## Table of density and volume per atom for crystals of space group P4/mmm

For 12 crystals of space group P4/mmm, the density and volume per atom below were calculated with HSE06 in the unnamed code. Mean atomic masses are taken from the formula and were not calculated.

| crystal | density (g/cm³) | volume per atom (Å³) | mean atomic mass (u) |
|---|---|---|---|
| CdPbSe2 | 7.545 | 26.3 | 119.39 |
| Al2CuPt3 | 13.889 | 14.0 | 117.12 |
| Nb3In | 8.741 | 18.7 | 98.38 |
| HfVCo2 | 9.998 | 14.4 | 86.82 |
| TaAlCu2 | 9.941 | 14.0 | 83.76 |
| Hf3TiN4 | 11.951 | 11.1 | 79.92 |
| TaVC2 | 10.614 | 10.0 | 63.98 |
| NbAl5Rh4 | 7.714 | 13.8 | 63.95 |
| Ti3Al2W | 6.595 | 16.0 | 63.57 |
| Ti3Cu2Mo | 6.790 | 14.9 | 61.11 |
| TiAlCo2 | 6.684 | 12.0 | 48.18 |
| TiAl | 3.879 | 16.0 | 37.42 |

The density is highest for Al2CuPt3 (13.889 g/cm³) and lowest for TiAl (3.879 g/cm³). Where the mean atomic mass is higher, the density is mostly higher as well. Compare CdPbSe2 and Hf3TiN4: the mean atomic mass is 119.39 u against 79.92 u, the density 7.545 g/cm³ against 11.951 g/cm³, so CdPbSe2 combines a higher mean atomic mass with a density that is lower. CdPbSe2 is less dense than Hf3TiN4 although its atoms are heavier, because they take up more room: 26.3 Å³ per atom against 11.1 Å³. Density is mean atomic mass divided by volume per atom, so this accounts for the difference. Likewise, Nb3In has a higher mean atomic mass than TaVC2 (98.38 u against 63.98 u), while its density is lower: 8.741 g/cm³ against 10.614 g/cm³. Since density is mean atomic mass over volume per atom, Nb3In is less dense than TaVC2 when its larger volume per atom (18.7 Å³ against 10.0 Å³) outweighs its heavier atoms, which is the case here. TaVC2 and Ti3Al2W have nearly the same mean atomic mass (63.98 u and 63.57 u) but clearly different density: 10.614 g/cm³ against 6.595 g/cm³. The 5 crystals that contain titanium have a mean density of 7.180 g/cm³, the others one of 9.777 g/cm³.